Here are 9 crystals of space group I4/m together with their minimum direct gap, elastic constant C13, Debye temperature and elastic constant C33. These values are calculated, not measured: the method is PBEsol, and the program is the unnamed code.

| crystal | minimum direct gap (eV) | C13 (GPa) | elastic Debye temperature (K) | C33 (GPa) |
|---|---|---|---|---|
| Ba2AgSbO6 | 1.0 | 82.0 | 324.5 | 120.80 |
| Ba4SrO5 | 2.0 | 48.6 | 316.0 | 139.03 |
| Ba4PbO5 | 2.5 | 50.6 | 285.9 | 141.56 |
| ZrO2 | 4.3 | 45.9 | 393.6 | 196.27 |
| Ba4CaO5 | 2.0 | 47.7 | 322.9 | 132.33 |
| ThIn4C4 | 0.6 | 56.6 | 335.0 | 298.09 |
| Sc4AlN5 | 1.1 | 116.7 | 914.6 | 408.26 |
| HfO2 | 4.4 | 47.9 | 325.2 | 217.89 |
| Sr5TeSe4 | 2.3 | 13.6 | 252.7 | 100.57 |

- The largest minimum direct gap in the table belongs to HfO2 (4.4 eV). The smallest belongs to ThIn4C4 (0.6 eV).
- Now compare minimum direct gap with elastic constant C13. On the whole, the crystals with a larger minimum direct gap are the ones whose elastic constant C13 is lower.
- A departure from this is found for HfO2 and Sr5TeSe4. Although the minimum direct gap of HfO2 is larger (4.4 eV versus 2.3 eV), its elastic constant C13 is higher (47.9 GPa versus 13.6 GPa).
- Ba4PbO5 and Ba4CaO5 also go against the tendency. The minimum direct gap of Ba4PbO5 is larger (2.5 eV versus 2.0 eV), and still the elastic constant C13 of Ba4PbO5, at 50.6 GPa, is higher than that of Ba4CaO5, at 47.7 GPa.
- The mean minimum direct gap is 2.7 eV for the 6 crystals that contain oxygen and 1.3 eV for those that do not.